### Crystals of space group P4/mmm and their calculated mean nearest-neighbour distance and Fermi velocity

In this exercise we examine 12 crystals of space group P4/mmm. The table reports their mean nearest-neighbour distance and Fermi velocity, each calculated with LAK as implemented in VASP.

```
crystal  mean nearest-neighbour distance (Å)  mean Fermi velocity (×10⁵ m/s)
In2Ir                                  2.838                             8.6
ZrNiSi2                                2.733                             4.9
HfNiSi2                                2.710                             5.3
TaAlRu2                                2.687                             4.8
GaAuRe2                                2.668                             4.6
TaCo2Ru                                2.653                             3.4
TiNiSi2                                2.604                             4.5
InBiN2                                 2.483                             6.9
AlGaCo2                                2.477                             2.4
Nb2CN                                  2.240                             7.8
TiVCN                                  2.107                             4.7
CaCuO2                                 2.087                             6.6
```

Of the crystals in the table, In2Ir has the highest Fermi velocity, at 8.6 ×10⁵ m/s, and AlGaCo2 the lowest, at 2.4 ×10⁵ m/s. In this table, the Fermi velocity and the mean nearest-neighbour distance show no clear relation to each other. Consider the series TiNiSi2 4.5 ×10⁵ m/s, ZrNiSi2 4.9 ×10⁵ m/s, HfNiSi2 5.3 ×10⁵ m/s. Only one element is exchanged, moving down a group, and the Fermi velocity increases with every step.